Films with (110) faces: minimum direct gap and electron affinity

This table collects calculated values for 8 films with (110) faces. The properties shown are minimum direct gap and electron affinity, and every value comes from RPBE calculations in GPAW. The crystal structures used here were relaxed beforehand with a different method, PBE.

```
crystal       crystal structure             film  minimum direct gap (eV)  electron affinity (eV)
NaAgO(110)         half-Heusler            4.0 Å                     1.52                     3.8
CsKF2(110)               P4/mmm            5.8 Å                     4.13                     0.9
ZnS(110)            zinc blende            7.7 Å                     2.55                     3.5
SiSn(110)           zinc blende  8.6 Å, H-capped                     1.40                     3.2
SiC(110)            zinc blende  7.8 Å, H-capped                     2.28                     2.8
SnPbTe2(110)             P4/mmm           16.2 Å                     0.37                     3.7
ZrSnSe4(110)               Imma            5.4 Å                     0.80                     4.7
HgSe(110)           zinc blende            8.9 Å                     0.71                     4.5
```

There is a tendency in the table: where the minimum direct gap is larger, the electron affinity is usually smaller. It is a tendency, not a strict law, so some crystals may not follow it. We can see an exception when we compare ZrSnSe4(110) with SnPbTe2(110). ZrSnSe4(110) has the larger minimum direct gap (0.80 eV against 0.37 eV), and yet its electron affinity of 4.7 eV is larger than the 3.7 eV of SnPbTe2(110). The minimum direct gap spans a range from 0.37 eV for SnPbTe2(110) up to 4.13 eV for CsKF2(110). These are the smallest and largest values in the table. On average, the minimum direct gap is 0.86 eV for the 3 crystals that contain tin and 2.24 eV for all the others.